For 9 crystals of space group I-4 that contain tellurium, the table gives the shear modulus, mean nearest-neighbour distance, elastic constant C33 and minimum optical phonon frequency obtained from Stillinger-Weber calculations in LAMMPS.

```
crystal	shear modulus (GPa)	mean nearest-neighbour distance (Å)	C33 (GPa)	min. optical phonon at Γ (cm⁻¹)
Cd4HgTe5	18.73	2.801	62	63.8
CdHg4Te4Se	16.15	2.724	60	52.5
Hg5Te4Se	15.12	2.720	59	51.5
Cd5Te4Se	21.66	2.719	67	73.2
Zn2CdHgTe4	18.59	2.688	68	68.7
Zn4HgTe5	18.93	2.657	71	63.9
ZnHg4Te4Se	16.05	2.648	62	53.0
Zn5Te4Se	24.61	2.555	86	82.5
Zn4TeSe2S	33.28	2.436	108	113.2
```

At 108 GPa, the elastic constant C33 of Zn4TeSe2S is the highest in the set. That of Hg5Te4Se, 59 GPa, is the lowest. The elastic constant C33 and the minimum optical phonon frequency tend to rise together: crystals with a higher elastic constant C33 mostly show a higher minimum optical phonon frequency. Compare Zn4HgTe5 and Cd5Te4Se. Although the elastic constant C33 of Zn4HgTe5 is higher (71 GPa against 67 GPa), its minimum optical phonon frequency (63.9 cm⁻¹) is lower than the 73.2 cm⁻¹ of Cd5Te4Se. The 6 crystals that contain mercury have a mean elastic constant C33 of 64 GPa, the others one of 87 GPa. For Zn5Te4Se 86 GPa, Cd5Te4Se 67 GPa, Hg5Te4Se 59 GPa, which differ only in one element taken further down its group, the elastic constant C33 goes down at each step.